Calculated electron affinity, ionisation energy and minimum direct gap of films with (11-20) faces that contain nitrogen

PBEsol calculations in VASP 6.6.1 give the electron affinity, ionisation energy and minimum direct gap of the 10 films with (11-20) faces that contain nitrogen listed here. All structures had first been relaxed, using PBE.

| crystal | crystal structure | film | electron affinity (eV) | ionisation energy (eV) | minimum direct gap (eV) |
|---|---|---|---|---|---|
| ZnGeN2(11-20) | R3m | 9.7 Å | 5.12 | 5.4 | 0.303 |
| YAl2InN4(11-20) | P3m1 | 8.5 Å | 3.14 | 4.4 | 1.301 |
| Al2PN(11-20) | P3m1 | 8.7 Å | 4.03 | 5.1 | 1.052 |
| AlN(11-20) | wurtzite | 7.8 Å | 3.07 | 5.7 | 2.645 |
| ScInN2(11-20) | R-3m | 6.6 Å | 4.10 | 4.4 | 0.332 |
| ScAlN2(11-20) | P3m1 | 6.7 Å | 2.19 | 4.4 | 2.241 |
| YScInN3(11-20) | P3m1 | 10.1 Å | 2.77 | 3.7 | 0.965 |
| B2PN(11-20) | P3m1 | 8.7 Å | 3.97 | 4.7 | 0.938 |
| YAl6In2N9(11-20) | – | 10 Å, Y at the surface | 2.63 | 4.1 | 1.460 |
| InAlN2(11-20) | P3m1 | 10.0 Å | 4.38 | 5.3 | 0.952 |

The largest minimum direct gap in the table belongs to AlN(11-20), 2.645 eV, the smallest to ZnGeN2(11-20), 0.303 eV. Electron affinity and minimum direct gap tend to move in opposite directions, a larger electron affinity mostly paired with a smaller minimum direct gap.

Compare YAl2InN4(11-20) with YScInN3(11-20): electron affinity 3.14 eV against 2.77 eV, minimum direct gap 1.301 eV against 0.965 eV. The electron affinity of YAl2InN4(11-20) is larger, and still its minimum direct gap is larger. Averaged over the 6 crystals that contain aluminium, the minimum direct gap is 1.609 eV, against 0.634 eV for the others.